Crystals of space group Pm: volume per atom, minimum direct gap and density

The table lists the volume per atom, minimum direct gap and density of 8 crystals of space group Pm, calculated with r2SCAN in VASP 6.6.1.

```
crystal      volume per atom (Å³)  minimum direct gap (eV)  density (g/cm³)
K4ZnHgCl8                    29.9                     3.54             2.80
Zr2SbAs3S12                  29.1                     1.38             2.90
Al4Sb2AsP                    25.4                     0.84             3.73
Al2Ga4As3P3                  21.5                     1.68             4.18
YAlIn2N4                     14.7                     1.35             5.67
TaVO5                        12.4                     1.61             5.97
Cd3HgSe4                     29.1                     0.57             6.08
Pb4Te2SeS                    33.5                     0.40             7.39
```

The minimum direct gap and the density tend to move in opposite directions: a larger minimum direct gap usually goes with a lower density. Compare TaVO5 and Al4Sb2AsP: the minimum direct gap is 1.61 eV for TaVO5 and 0.84 eV for Al4Sb2AsP, while the density is 5.97 g/cm³ and 3.73 g/cm³. So the crystal with the larger minimum direct gap here has the higher density. The same holds for Al2Ga4As3P3 and Zr2SbAs3S12: although the minimum direct gap of Al2Ga4As3P3 is larger, at 1.68 eV against 1.38 eV for Zr2SbAs3S12, the density of Al2Ga4As3P3 is higher, at 4.18 g/cm³ against 2.90 g/cm³. The density is highest for Pb4Te2SeS (7.39 g/cm³) and lowest for K4ZnHgCl8 (2.80 g/cm³).